### Crystals that contain lanthanum: density of states near the Fermi level and mean nearest-neighbour distance

This section collects density of states near the Fermi level and mean nearest-neighbour distance for 9 crystals that contain lanthanum. All values are my own PBE results from VASP.

| crystal | structure | DOS within 0.2 eV of the Fermi level (states/eV per atom) | mean nearest-neighbour distance (Å) |
|---|---|---|---|
| La2AlFeO6 | R-3 | 0.71 | 2.032 |
| LaNi2SiBi | I4mm | 0.60 | 2.542 |
| LaPtGe | I4_1md | 0.63 | 2.758 |
| BaLaZn2Ge2 | P-6m2 | 0.44 | 2.814 |
| NaLaHf2Te6 | Amm2 | 0.14 | 2.887 |
| La2MgCdAg4 | P4/mmm | 0.97 | 3.134 |
| Li3La | Fm-3m | 1.24 | 3.234 |
| LaY4Mg5 | P4/mmm | 1.24 | 3.302 |
| CaLa2Ti | P-3m1 | 1.51 | 3.320 |

At the top end of mean nearest-neighbour distance is CaLa2Ti with 3.320 Å. At the bottom end is La2AlFeO6 with 2.032 Å. Where the density of states near the Fermi level is higher, the mean nearest-neighbour distance tends to be larger too. La2AlFeO6 and NaLaHf2Te6 go against this: La2AlFeO6 has the higher density of states near the Fermi level of the two (0.71 states/eV per atom against 0.14 states/eV per atom), yet its mean nearest-neighbour distance is smaller (2.032 Å against 2.887 Å).